The table lists the minimum optical phonon frequency, Debye temperature and longitudinal speed of sound of 7 crystals of space group P4/mmm, all calculated with PBE in VASP 6.6.1.

| crystal | min. optical phonon at Γ (cm⁻¹) | elastic Debye temperature (K) | longitudinal speed of sound (km/s) |
|---|---|---|---|
| LiHgO | 122 | 240.15 | 3.3 |
| ScH2F | -258 | 518.29 | 7.2 |
| Mg2ZrHfO6 | -299 | 529.13 | 7.2 |
| Cd3SnTe4 | 20 | 190.10 | 3.3 |
| RhW | 134 | 421.71 | 5.6 |
| YInN2 | 111 | 520.08 | 6.4 |
| TiCrCN | 172 | 870.25 | 9.2 |

Sorting the crystals by minimum optical phonon frequency leaves their Debye temperature without any recognisable pattern.

Negative values in the phonon table are how imaginary frequencies are written, so any structure whose row contains one is not stable in this form.